Minimum optical phonon frequency, formation energy and maximum zone-centre phonon frequency without LO shift for a set of crystals of space group I-4m2

Here are the minimum optical phonon frequency, formation energy and maximum zone-centre phonon frequency without LO shift I calculated for 6 crystals of space group I-4m2, using MACE-MPA-0 as implemented in MACE 0.3.16.

```
crystal     min. optical phonon at Γ (cm⁻¹)  formation energy (eV/atom)  max. phonon at Γ, no LO shift (cm⁻¹)
NaAlH4                                 -273                      -0.140                                1806.3
Cu2AgRu                                 132                       0.435                                 213.9
ZrHfGe2O8                               114                      -2.713                                 850.5
MnFeNi2                                 165                      -0.026                                 241.9
In2GeTe2S2                             -131                      -0.190                                 205.3
AlTlH4                                 -286                       0.089                                1692.6
```

The formation energy ranges from -2.713 eV/atom for ZrHfGe2O8 up to 0.435 eV/atom for Cu2AgRu. Between the minimum optical phonon frequency and the formation energy I can see no clear relation in this table. The phonon frequencies below follow the usual convention, so a negative value stands for an imaginary frequency. Any such value tells us the structure is not stable as it stands.